Calculated volume per atom and maximum atomic spin moment of crystals that contain iron

The table lists 19 crystals that contain iron. For each, it gives the volume per atom and maximum atomic spin moment. The values were calculated with PBE in VASP 6.6.1.

```
crystal      structure  volume per atom (Å³)  max. spin moment of an atom (μB)
La7ZnFe2        P4/mbm                  28.6                               0.3
Fe3W3Sn2         P-6m2                  16.1                               2.3
Fe2Pd3Pt3         P4mm                  14.8                               3.3
Fe2Pd3Pt3         Fmm2                  14.8                               3.1
Ti2FeSnC        P4/mmm                  14.2                               1.9
Lu2FeB2C2         Ibam                  13.3                               1.3
V4FeSi          P4/mcc                  13.2                               0.0
Fe2Co4W6B        Fd-3m                  12.5                               0.0
Sc2Al3Fe4B3       Cmcm                  12.4                               0.5
MnFe2Ni7Pd2       Pmm2                  12.1                               3.5
Fe3Ge            Fm-3m                  11.7                               2.5
Zr6Be15Fe8       Fm-3m                  11.7                               1.7
FeP               Pnma                  11.3                               0.7
Fe5NiO8          F-43m                  10.5                               3.5
NaLiFe4O6        P-3m1                  10.1                               3.8
Fe3Co2O5          R-3m                   9.9                               3.7
LaFe4C4       P4_2/nmc                   9.5                               0.4
MnFeNiB            I-4                   9.4                               1.8
Fe9Cu3C5         P-62m                   9.3                               1.4
```

No clear pattern connected maximum atomic spin moment with volume per atom among these crystals. Among the crystals that contain oxygen, 3 in all, the maximum atomic spin moment averaged 3.7 μB. The remaining crystals averaged 1.5 μB.